This table summarises the electron affinity, ionisation energy and minimum direct gap of 12 films with (010) faces that contain carbon. The values are not measured but were calculated with PBEsol in VASP 6.6.1.

```
crystal,crystal structure,film,electron affinity (eV),ionisation energy (eV),minimum direct gap (eV)
Rb4PdPtC4(010),C2/m,5.3 Å,0.590,1.41,0.83
K4C4S3N4O(010),–,"13 Å, O at the surface",1.443,5.72,4.33
RbC2N3(010),Pbcm,9.8 Å,1.792,6.20,4.41
CaMgC2N4(010),C2/m,3.4 Å,1.863,5.73,3.86
K4TeC4S3N4(010),–,"13 Å, Te at the surface",2.025,5.57,3.57
Pb3C3S2O7(010),–,"8 Å, S at the surface",3.422,5.63,2.22
LiC(010),Immm,16.9 Å,3.606,6.23,2.68
Si2GeC(010),Cm,3.4 Å,4.091,4.92,1.03
Ge5C3(010),Cm,5.0 Å,4.141,4.78,0.66
Si4GeC(010),Cm,3.6 Å,4.323,5.12,1.16
Si3GeC(010),Cm,3.5 Å,4.331,5.16,1.34
Si2Ge3C(010),Cm,7.2 Å,4.648,4.82,0.36
```

Within this set, the highest ionisation energy belongs to LiC(010) (6.23 eV), while the lowest ionisation energy is found for Rb4PdPtC4(010) (1.41 eV). In general, the minimum direct gap increases with the ionisation energy, although the correspondence is not strict. One departure concerns LiC(010) and K4C4S3N4O(010). With an ionisation energy of 6.23 eV, LiC(010) exceeds K4C4S3N4O(010) (5.72 eV), while its minimum direct gap, at 2.68 eV, is smaller than that of K4C4S3N4O(010), at 4.33 eV. Although the ionisation energy of K4C4S3N4O(010) (5.72 eV) is close to that of Pb3C3S2O7(010) (5.63 eV), their minimum direct gap differs markedly: 4.33 eV against 2.22 eV.